For 9 crystals that contain cobalt, the net spin moment per atom and Fermi velocity were calculated with rVV10 in VASP and collected in the table below. The geometries used here came from an earlier relaxation with PBEsol.

```
crystal	net moment per atom (μB)	mean Fermi velocity (×10⁵ m/s)
Fe2CoNi (Heusler)	1.924	1.9
Fe2CoNi (P4/mmm)	1.916	2.1
MnFe2Co (P4/mmm)	1.792	2.1
MnCoNi2 (C2/m)	1.252	2.3
MnFe2Co (Cmmm)	1.702	2.5
MnCoPd2 (C2/m)	1.504	2.8
Fe2CoPd (P4/mmm)	1.852	3.1
CoNi2 (P-3m1)	0.964	3.1
MnAl2Co (P4/mmm)	0.360	3.2
```

The largest net spin moment per atom was calculated for Fe2CoNi (Heusler), at 1.924 μB, and the smallest net spin moment per atom for MnAl2Co, at 0.360 μB. A larger net spin moment per atom mostly went together with a lower Fermi velocity.

An exception was Fe2CoPd: its net spin moment per atom of 1.852 μB was larger than the 1.252 μB of MnCoNi2, yet its Fermi velocity, 3.1 ×10⁵ m/s, was higher than that of MnCoNi2, 2.3 ×10⁵ m/s. A mean net spin moment per atom of 1.837 μB was found for the 5 crystals that contain iron, compared with 1.020 μB for the remainder.